**Calculated surface energy and density of states near the Fermi level of films with (001) faces**

This table reports calculated surface energy and density of states near the Fermi level for 7 films with (001) faces. The calculations were made with PBE in FLEUR MaX-R8.1.

| crystal | crystal structure | film | surface energy (J/m²) | DOS within 0.2 eV of the Fermi level (states/eV per atom) |
|---|---|---|---|---|
| Ir(001) | fcc | 7.7 Å | 2.9 | 1.5 |
| WMo2(001) | Fmmm | 13.5 Å | 2.9 | 0.8 |
| Ta(001) | bcc | 6.6 Å | 2.7 | 1.3 |
| ZrC(001) | rock salt | 4.7 Å | 1.7 | 0.1 |
| Cu(001) | fcc | 14.5 Å | 1.5 | 0.3 |
| Zr(001) | fcc | 6.8 Å | 1.4 | 1.9 |
| Ge(001) | Pm-3m | 8.1 Å | 0.4 | 0.6 |

At 1.9 states/eV per atom, the density of states near the Fermi level of Zr(001) is the highest in the set. The lowest density of states near the Fermi level belongs to ZrC(001), with 0.1 states/eV per atom. The density of states near the Fermi level does not follow the surface energy in any evident way here.